The elastic constant C12, elastic constant C44 and elastic constant C13 given here for 8 crystals of two elements came from PET-OMat-S calculations run in UPET 0.3.1.

| crystal | C12 (GPa) | C44 (GPa) | C13 (GPa) |
|---|---|---|---|
| Re3P (I-42m) | 244 | 71.02 | 180.4 |
| NiMo (R-3m) | 233 | 68.50 | 118.0 |
| Co7Cu3 (P3m1) | 139 | 57.64 | 90.2 |
| CoCu3 (I4/mmm) | 128 | 89.13 | 133.0 |
| LaRh5 (P6/mmm) | 122 | 59.53 | 114.6 |
| SiSn (wurtzite) | 35 | 29.95 | 19.5 |
| LiZn (CsCl type) | 32 | 43.28 | 32.5 |
| Fe2Ir7 (P-31m) | -8 | 147.18 | -13.9 |

Where the elastic constant C12 was higher, the elastic constant C13 was mostly higher too. Not every pair followed it. NiMo had a higher elastic constant C12 than CoCu3 (233 GPa against 128 GPa), but an elastic constant C13 of 118.0 GPa, which was lower than the 133.0 GPa of CoCu3. Re3P came out with the highest elastic constant C12 (244 GPa), while Fe2Ir7 had the lowest (-8 GPa).